Listed below are 9 crystals that contain gallium with their shear modulus and elastic constant C44, all calculated with PET-OMAD-S in UPET.

| crystal | structure | shear modulus (GPa) | C44 (GPa) |
|---|---|---|---|
| Y2Sc2GaN5 | I4/mmm | 122.45 | 114 |
| GaB2SbP2 | P3m1 | 66.49 | 63 |
| Zn2GaIn3O8 | R-3m | 62.98 | 59 |
| Ga2SbP | I-42d | 37.13 | 50 |
| Ga4SbAs2P | P-42m | 37.38 | 49 |
| Al3Ga2BP6 | P3m1 | 44.33 | 38 |
| Sc3GaGe | Pm-3m | 39.66 | 22 |
| GaIn2Te3 | P-3m1 | 18.69 | 21 |
| Mg2GaAgTe4 | I-42m | 14.58 | 18 |

- Y2Sc2GaN5 has the highest shear modulus in the table, at 122.45 GPa, and Mg2GaAgTe4 the lowest, at 14.58 GPa.
- Crystals with a higher shear modulus mostly have a higher elastic constant C44 as well, though not without exceptions.
- Al3Ga2BP6 and Ga2SbP run against this tendency: Al3Ga2BP6 has the higher shear modulus of the two (44.33 GPa against 37.13 GPa), yet its elastic constant C44 is lower (38 GPa against 50 GPa).